# Computed Young's modulus, transverse speed of sound and mean nearest-neighbour distance for crystals that contain titanium

The table below lists the Young's modulus, transverse speed of sound and mean nearest-neighbour distance of 9 crystals that contain titanium, all calculated with PBEsol in the unnamed code.

<table>
<tr><th>crystal</th><th>structure</th><th>Young's modulus (GPa)</th><th>transverse speed of sound (km/s)</th><th>mean nearest-neighbour distance (Å)</th></tr>
<tr><td>Hf2TiC2N</td><td>P3m1</td><td>468.9</td><td>4.24</td><td>2.22</td></tr>
<tr><td>ZrTi2NbN4</td><td>P4/mmm</td><td>438.8</td><td>5.10</td><td>2.14</td></tr>
<tr><td>ZrTiVN3</td><td>I4mm</td><td>396.9</td><td>4.96</td><td>2.05</td></tr>
<tr><td>TiTa3Al2C2</td><td>P3m1</td><td>317.1</td><td>3.61</td><td>2.32</td></tr>
<tr><td>Zr5TiO6</td><td>P-6</td><td>309.6</td><td>4.24</td><td>2.15</td></tr>
<tr><td>Sr2TiNbO6</td><td>P4/mmm</td><td>263.4</td><td>4.35</td><td>2.12</td></tr>
<tr><td>TiAlRuW</td><td>F-43m</td><td>174.8</td><td>2.50</td><td>2.68</td></tr>
<tr><td>TiAlNiRh</td><td>P4mm</td><td>170.4</td><td>2.91</td><td>2.55</td></tr>
<tr><td>TiTaGe2</td><td>Amm2</td><td>129.9</td><td>2.22</td><td>2.70</td></tr>
</table>

On the whole, crystals with a higher transverse speed of sound have a smaller mean nearest-neighbour distance, though the rule is not strict. The comparison of ZrTi2NbN4 with ZrTiVN3 goes against the trend. With 5.10 km/s to 4.96 km/s, ZrTi2NbN4 has the higher transverse speed of sound, but with 2.14 Å to 2.05 Å, its mean nearest-neighbour distance is the larger of the two. The transverse speed of sound spans the range from 2.22 km/s for TiTaGe2 to 5.10 km/s for ZrTi2NbN4. Among the 3 crystals that contain zirconium, the mean transverse speed of sound comes to 4.77 km/s, whereas the other crystals average 3.31 km/s.